# Films with (110) faces: surface energy and work function

This log entry collects the surface energy and work function of 6 films with (110) faces, calculated at the RPBE level in SIESTA 5.4.2.

| crystal | crystal structure | film | surface energy (J/m²) | work function (eV) |
|---|---|---|---|---|
| WMoSi4(110) | C2/m | 8.9 Å | 2.094 | 4.811 |
| CrAu4(110) | I4/m | 9.2 Å | 1.103 | 4.495 |
| BSb(110) | zinc blende | 5.5 Å | 1.075 | 4.941 |
| AgAu(110) | P4/mmm | 10.3 Å | 0.874 | 4.202 |
| SrHg(110) | CsCl type | 11.4 Å | 0.697 | 1.034 |
| KNaAu2(110) | P4/mmm | 10.7 Å | 0.257 | 2.532 |

Looking down the work function column, the values run from 1.034 eV for SrHg(110) to 4.941 eV for BSb(110). There is a general tendency for a larger work function to come with a higher surface energy. Compared with WMoSi4(110), BSb(110) has a larger work function, 4.941 eV against 4.811 eV, and nevertheless a lower surface energy, 1.075 J/m² against 2.094 J/m².